Films that contain selenium: band gap and mean nearest-neighbour distance

Listed below are 17 films that contain selenium with their band gap and mean nearest-neighbour distance, each worked out in SIESTA with LDA.

| crystal | crystal structure | film | band gap (eV) | mean nearest-neighbour distance (Å) |
|---|---|---|---|---|
| SrSe(110) | rock salt | 15.4 Å | 1.804 | 3.0155 |
| Pb2SeS(100) | P4/nmm | 8.6 Å | 0.948 | 2.7975 |
| MgPbTeSe(11-20) | R3m | 6.4 Å | 0.444 | 2.7441 |
| InSe(010) | Pnnm | 11.1 Å | 0.000 | 2.7358 |
| Cr3Te2Se(10-10) | – | 10 Å, Se at the surface | 0.000 | 2.6985 |
| GeSnTeSe(11-20) | R3m | 6.3 Å | 0.431 | 2.6574 |
| Cd2TeSe(100) | Pmn2_1 | 8.9 Å | 1.493 | 2.6382 |
| ZnHgTeSe(11-20) | P3m1 | 6.4 Å | 1.790 | 2.5238 |
| CdHgSeS(11-20) | R3m | 8.5 Å | 1.152 | 2.5066 |
| Zn3TeSe2(10-10) | – | 10 Å, Te at the surface | 1.213 | 2.4574 |
| MgZnSe2(10-10) | P6_3mc | 7.2 Å | 2.035 | 2.4269 |
| MgZnSeS(11-20) | P3m1 | 12.1 Å | 2.534 | 2.3714 |
| Cu2GeSe3(010) | Imm2 | 11.9 Å | 0.000 | 2.3426 |
| Zn2SeS(010) | Pmc2_1 | 13.7 Å | 1.874 | 2.3355 |
| Co3TeSe3(001) | – | 11 Å, Te at the surface | 0.000 | 2.3126 |
| Ir2SeO3(100) | – | 9 Å, Se at the surface | 0.000 | 2.0065 |
| Ru2SeO3(100) | – | 9 Å, Se at the surface | 0.000 | 1.9947 |

Sorting by band gap leaves the mean nearest-neighbour distance scattered without a clear pattern. The mean band gap is 1.889 eV among the 5 crystals that contain zinc, compared with 0.523 eV among the rest.